Below are 6 point defects in crystals that contain gallium with their distance to the site's neighbours and change in volume per atom. We computed them with MACE-MPA-0+D3(BJ), using MACE.

| crystal | crystal structure | defect | mean distance to neighbours (Å) | change in volume (%) |
|---|---|---|---|---|
| AlGa3In2N6 | Cm | Si-doped, cell of 24 atoms | 1.78 | -4.45 |
| ScGaBi2O6 | R3 | Ge-doped, cell of 40 atoms | 2.34 | -0.26 |
| Ga4Se3S | P3m1 | Zn-doped, −2.4% biaxial strain in the (0001) plane, cell of 32 atoms | 2.43 | -0.16 |
| Al2GaInS6 | R3 | Cd-doped, cell of 30 atoms | 2.66 | 2.79 |
| GaInO3 | Cm | 16.7% N | 2.12 | 3.00 |
| Ga4Te3Se | P3m1 | 25% Cd | 2.77 | 3.09 |

Ga4Te3Se with 25% Cd has the largest change in volume per atom, at 3.09 %. Si-doped AlGa3In2N6 has the smallest change in volume per atom, at -4.45 %. The distance to the site's neighbours and the change in volume per atom mostly go together: a larger distance to the site's neighbours usually means a larger change in volume per atom. Not all crystals follow this. Zn-doped Ga4Se3S has a larger distance to the site's neighbours than GaInO3 with 16.7% N, 2.43 Å against 2.12 Å. Its change in volume per atom, -0.16 %, is still smaller than the 3.00 % of GaInO3 with 16.7% N.